## Debye temperature, elastic constant C44 and density in crystals of two elements

We calculated the Debye temperature, elastic constant C44 and density of 8 crystals of two elements. The method was MACE-MPA-0. The program was MACE 0.3.16. The results are collected in the table below.

```json
[
  {"crystal": "FeAu4 (R-3m)", "elastic Debye temperature (K)": 137.1, "C44 (GPa)": 19.26, "density (g/cm³)": 16.4},
  {"crystal": "CoAg3 (P-6m2)", "elastic Debye temperature (K)": 243.0, "C44 (GPa)": 25.38, "density (g/cm³)": 9.7},
  {"crystal": "TaCu2 (P6/mmm)", "elastic Debye temperature (K)": 325.8, "C44 (GPa)": 45.51, "density (g/cm³)": 12.3},
  {"crystal": "ZrMo2 (cubic Laves)", "elastic Debye temperature (K)": 341.3, "C44 (GPa)": 75.79, "density (g/cm³)": 8.5},
  {"crystal": "AlAs (rock salt)", "elastic Debye temperature (K)": 362.7, "C44 (GPa)": 30.57, "density (g/cm³)": 4.6},
  {"crystal": "Co5Pd3 (P-6m2)", "elastic Debye temperature (K)": 373.4, "C44 (GPa)": 50.55, "density (g/cm³)": 10.0},
  {"crystal": "NbC (WC type)", "elastic Debye temperature (K)": 491.1, "C44 (GPa)": 48.59, "density (g/cm³)": 7.4},
  {"crystal": "TaC (rock salt)", "elastic Debye temperature (K)": 571.9, "C44 (GPa)": 182.46, "density (g/cm³)": 14.4}
]
```

Let us start with the Debye temperature. TaC has the highest Debye temperature in the table, at 571.9 K. FeAu4 has the lowest, at 137.1 K. The Debye temperature and the elastic constant C44 tend to move together. Where the Debye temperature is higher, the elastic constant C44 is usually higher too. A few crystals may not follow this. Here is one exception. The Debye temperature of NbC is 491.1 K, and that of ZrMo2 is 341.3 K. So NbC has the higher Debye temperature. But the elastic constant C44 of NbC is lower: 48.59 GPa, compared with 75.79 GPa for ZrMo2.